**Table of lattice parameter a and Fermi velocity for crystals of the CsCl type**

Below are 7 crystals of the CsCl type. We calculated their lattice parameter a and Fermi velocity with MS2, using VASP. The column with mean atomic mass is not a result of the calculations. It follows directly from the formula.

| crystal | a (Å) | mean atomic mass (u) | mean Fermi velocity (×10⁵ m/s) |
|---|---|---|---|
| BeNi | 2.5740 | 34 | 4.5 |
| BePd | 2.7990 | 58 | 6.0 |
| AlRh | 2.9729 | 65 | 6.0 |
| YZn | 3.5454 | 77 | 3.3 |
| CeMg | 3.7689 | 82 | 0.9 |
| BeAu | 2.9229 | 103 | 13.3 |
| AgRu | 3.1042 | 104 | 3.7 |

Crystals with a higher Fermi velocity tend to have a smaller lattice parameter a. Not all crystals follow it. BeAu has a higher Fermi velocity than BeNi, 13.3 ×10⁵ m/s versus 4.5 ×10⁵ m/s. Its lattice parameter a, however, is larger: 2.9229 Å versus 2.5740 Å.

Take the 3 crystals that contain beryllium. On average, their Fermi velocity is 7.9 ×10⁵ m/s. The other crystals average 3.5 ×10⁵ m/s. CeMg has the lowest Fermi velocity of all entries. BeAu has the highest Fermi velocity.